Values of lattice parameter c, volume per atom and shear modulus for 9 crystals of the NiAs type. They were calculated in VASP with PBE.

```
crystal  c (Å)  volume per atom (Å³)  shear modulus (GPa)
GeTe     7.295                27.739                   29
YN       5.996                15.100                   86
PtSi     5.329                16.126                   54
InTe     7.689                31.452                   21
PtPb     5.546                23.030                   29
LaAs     7.597                30.661                   33
NbP      6.720                15.946                  109
PbS      7.333                27.271                   26
TaAs     7.080                17.545                  101
```

The shear modulus of NbP is 109 GPa, the highest here. The shear modulus of InTe is 21 GPa, the lowest here. The volume per atom mostly runs against the shear modulus. A higher shear modulus tends to mean a smaller volume per atom. Compare LaAs with PbS. LaAs has the higher shear modulus (33 GPa against 26 GPa), but its volume per atom is larger (30.661 Å³ against 27.271 Å³).